# Computed outward shift of the neighbours and maximum shift of a host atom of selected point defects in crystals that contain nitrogen

This table reports calculated outward shift of the neighbours and maximum shift of a host atom for 9 point defects in crystals that contain nitrogen. The calculations used MACE-MPA-0+D3(BJ) in MACE.

| crystal | crystal structure | defect | mean outward shift of neighbours (Å) | max. shift of a host atom (Å) |
|---|---|---|---|---|
| Al3InN4 | P-43m | In vacancy, cell of 31 atoms | 0.028 | 0.055 |
| Sc4InN5 | I4/m | N vacancy (next to 1 In and 5 Sc), cell of 29 atoms | 0.069 | 0.123 |
| Zr3Sn3N8 | R-3m | N vacancy (next to 3 Sn and 1 Zr), cell of 27 atoms | -0.082 | 0.142 |
| Sc3AlN4 | C2/m | N vacancy (next to 2 Al and 4 Sc), cell of 31 atoms | 0.114 | 0.178 |
| Si3Ge3N8 | P-6 | Si vacancy, cell of 27 atoms | 0.022 | 0.183 |
| Sc3Al2N5 | C2/m | N vacancy (site 1 of 3), cell of 29 atoms | 0.108 | 0.191 |
| Ga2InN3 | P6_3mc | In vacancy, cell of 35 atoms | 0.013 | 0.206 |
| Si2N2O | Cmc2_1 | O vacancy, cell of 29 atoms | -0.247 | 0.275 |
| Ge3N4 | I-43d | Ge vacancy, cell of 27 atoms | 0.098 | 0.388 |

Among the entries, the largest maximum shift of a host atom belongs to the Ge vacancy in Ge3N4, at 0.388 Å, and the smallest to the In vacancy in Al3InN4, at 0.055 Å. Sorting the crystals by outward shift of the neighbours does not produce any clear ordering in maximum shift of a host atom. A mean maximum shift of a host atom of 0.128 Å is found for the 3 crystals that contain indium, against 0.226 Å for the rest.